### Results for crystals of space group P3m1 that contain tellurium, elastic constant C33, transverse speed of sound and lattice parameter a

For 14 crystals of space group P3m1 that contain tellurium, elastic constant C33, transverse speed of sound and lattice parameter a were computed with SevenNet-l3i5, using SevenNet, and are collected below.

```
crystal,C33 (GPa),transverse speed of sound (km/s),a (Å)
Mg6TeS5,83,2.737,4.1195
Mg4TeSeS2,69,2.479,4.2296
ScCuTe2,79,1.722,4.2302
Cd4TeSeS2,74,1.627,4.3595
Mg4Hg2TeSe5,64,1.720,4.3784
Zn5HgTe6,80,1.733,4.4248
Cd4Hg2TeSe5,67,1.409,4.4542
Cd4TeSe3,67,1.516,4.4642
CdHgTeS,62,1.296,4.4710
Cd4Te2SeS,66,1.528,4.4913
MgZnCdTe3,65,1.694,4.5476
MgZnCd2Te4,63,1.583,4.5842
Zn2CdHg3Te6,68,1.400,4.5871
ZnCd2HgTe4,66,1.453,4.6104
```

As a rule, though with exceptions, the transverse speed of sound is lower in crystals whose lattice parameter a is larger. An exception is MgZnCdTe3 against Cd4Hg2TeSe5. Its lattice parameter a is larger (4.5476 Å against 4.4542 Å), yet its transverse speed of sound is higher (1.694 km/s against 1.409 km/s). ZnCd2HgTe4 has the largest lattice parameter a of the set, 4.6104 Å, while the smallest lattice parameter a is that of Mg6TeS5, 4.1195 Å. Similar lattice parameter a does not mean similar transverse speed of sound here. Mg4TeSeS2 (4.2296 Å) and ScCuTe2 (4.2302 Å) reach 2.479 km/s and 1.722 km/s respectively.